The minimum direct gap and effective electron mass in this table belong to 9 crystals of space group Imm2 and result from calculations with r2SCAN in VASP. You do not need a calculation for the mean atomic mass, since the formula already gives it.

| crystal | minimum direct gap (eV) | electron mass (mₑ) | mean atomic mass (u) |
|---|---|---|---|
| AlGa4As4P | 1.4 | 0.086 | 63.65 |
| Al4Cu4Se7S | 1.3 | 0.177 | 59.19 |
| BeCd2SeS2 | 2.1 | 0.191 | 62.82 |
| SnPb2Te2Se | 0.4 | 0.153 | 144.55 |
| MgSiO3 | 5.5 | 0.392 | 20.08 |
| Al3AsPN | 0.9 | 0.222 | 33.47 |
| Mg4Cd3O7 | 1.7 | 0.284 | 39.03 |
| Cd4HgTe5 | 0.8 | 0.066 | 128.82 |
| AlGa4Sb5 | 0.7 | 0.039 | 91.47 |

As the mean atomic mass rises, the effective electron mass tends to fall. SnPb2Te2Se and AlGa4Sb5 go against the tendency. The mean atomic mass of SnPb2Te2Se is higher (144.55 u, compared with 91.47 u), and still its effective electron mass is larger: 0.153 mₑ compared with 0.039 mₑ.